Crystals that contain lead and their densities of states near the Fermi level

This table contains 9 crystals that contain lead. Their densities of states near the Fermi level were computed with PBE in FLEUR MaX-R8.1. Relaxation of the crystal structures had been carried out with PBEsol before these calculations. The mean atomic mass follows from the composition and is therefore not a calculated result.

```
crystal              DOS within 0.2 eV of the Fermi level (states/eV per atom)  mean atomic mass (u)
Si3Pb (P-4m2)                                                             0.06                    73
BaPb (Cmcm)                                                               0.41                   172
Zn4PbSe5 (I4/mmm)                                                         0.19                    86
SrSn2PbSe6 (P4/mmm)                                                       0.42                   101
Mg2SiPb (P6_3/mmc)                                                        0.51                    71
CdAg5Pb2 (Pmm2)                                                           0.28                   133
Nb2SnPbO6 (P4/mmm)                                                        0.41                    61
SiPb (zinc blende)                                                        0.09                   118
AgPbB (P6_3/mmc)                                                          0.22                   109
```

The highest density of states near the Fermi level in the table is found for Mg2SiPb (0.51 states/eV per atom), the lowest for Si3Pb (0.06 states/eV per atom). The density of states near the Fermi level and the mean atomic mass vary largely independently of each other in the table.